The values in the table are the distance to the site's neighbours, change in volume per atom and density of states near the Fermi level of 7 point defects in crystals that contain zirconium, each calculated with rVV10 in the unnamed plane-wave code.

```
crystal     crystal structure                      defect  mean distance to neighbours (Å)  change in volume (%)  DOS within 0.4 eV of the Fermi level (states/eV per atom)
Zr2TiSe4S2               P3m1  Nb-doped, cell of 36 atoms                            2.649                  -1.3                                                       0.37
ZrN                 rock salt   C-doped, cell of 32 atoms                            2.300                   0.4                                                       0.33
ZrTiSe4                  P2/m                    6.25% Bi                            3.019                   1.3                                                       0.43
ZrSe3                  P2_1/m                    16.7% Bi                            3.111                   4.1                                                       0.40
ZrMo3Te8                   Pm  In-doped, cell of 24 atoms                            3.097                   4.1                                                       0.62
ZrMoTe4                P2_1/m                      25% Ta                            2.849                  -1.1                                                       0.45
Zr3Te2                 I4/mmm  Se-doped, cell of 25 atoms                            2.814                  -1.0                                                       0.77
```

Where the distance to the site's neighbours was larger, the change in volume per atom was usually larger too. The tendency did not hold for ZrMoTe4 with 25% Ta and C-doped ZrN. Although ZrMoTe4 with 25% Ta had the larger distance to the site's neighbours, 2.849 Å against 2.300 Å, its change in volume per atom was smaller (-1.1 % against 0.4 %). At one end of the range was ZrSe3 with 16.7% Bi, with a distance to the site's neighbours of 3.111 Å. At the other was C-doped ZrN, with 2.300 Å.